The table below lists the degree of spin polarisation near the Fermi level and net spin moment per atom of 7 crystals that contain copper, calculated with r2SCAN in VASP 6.6.1. The crystal structures had been relaxed with PBE before these calculations.

```
crystal   structure  degree of spin polarisation (%)  net moment per atom (μB)
Co3Cu          R-3m                               64                      1.36
Co3Cu2         P3m1                               56                      1.09
CoNiCu2        Cmmm                               61                      0.59
FeCu3Sb2       P4mm                               30                      0.50
CuRh           Pmma                               45                      0.47
TiAl2Cu        Imm2                                3                      0.28
RbAlCuN2      P-4m2                               20                      0.20
```

There was a general trend in the table for the net spin moment per atom to be larger when the degree of spin polarisation near the Fermi level was higher. The trend did not hold for CoNiCu2 and Co3Cu2: CoNiCu2 had the higher degree of spin polarisation near the Fermi level (61 %, against 56 % for Co3Cu2), but its net spin moment per atom, 0.59 μB, was smaller than that of Co3Cu2, 1.09 μB. Averaged over the 3 crystals that contain cobalt, the net spin moment per atom was 1.01 μB. For the remaining crystals the mean was 0.36 μB. The net spin moment per atom was largest for Co3Cu (1.36 μB) and smallest for RbAlCuN2 (0.20 μB).